Calculated maximum zone-centre phonon frequency without LO shift, density, minimum optical phonon frequency and volume per atom for crystals that contain cobalt

The table below lists the maximum zone-centre phonon frequency without LO shift, density, minimum optical phonon frequency and volume per atom of 9 crystals that contain cobalt, all calculated with PBE in the unnamed code.

| crystal | max. phonon at Γ, no LO shift (cm⁻¹) | density (g/cm³) | min. optical phonon at Γ (cm⁻¹) | volume per atom (Å³) |
|---|---|---|---|---|
| NbCoSi2 (Pmmm) | 405.9 | 6.46 | -151 | 13.361 |
| Co4NiSi10 (C2/m) | 385.2 | 4.94 | 124 | 12.889 |
| CoTe (NiAs type) | 220.9 | 8.83 | 97 | 17.548 |
| Al5CoNi4 (P4/m) | 351.7 | 5.92 | 119 | 12.019 |
| Y2Al8Co (P4/mmm) | 380.8 | 3.78 | 109 | 18.059 |
| La7Co3 (P6_3mc) | 133.2 | 6.90 | 24 | 27.643 |
| Fe3Co2Ni (P-3m1) | 257.9 | 8.25 | 85 | 11.540 |
| CoRuSi4 (P4/mmm) | 370.0 | 5.41 | 134 | 13.924 |
| Al2CoCu (Heusler) | 315.6 | 5.89 | 151 | 12.432 |

Looking down the columns, crystals with a higher maximum zone-centre phonon frequency without LO shift usually show a lower density. Compare NbCoSi2 with CoRuSi4. Although NbCoSi2 has the higher maximum zone-centre phonon frequency without LO shift, 405.9 cm⁻¹ against 370.0 cm⁻¹, its density of 6.46 g/cm³ is higher than that of CoRuSi4, 5.41 g/cm³. The mean density is 5.20 g/cm³ for the 3 crystals that contain aluminium and 6.80 g/cm³ for all the others. Of all the entries, Y2Al8Co has the lowest density (3.78 g/cm³), while CoTe has the highest (8.83 g/cm³). The phonon frequencies are listed below. Where a value is negative, it stands for an imaginary frequency, which tells us that the structure is not stable in the form given here.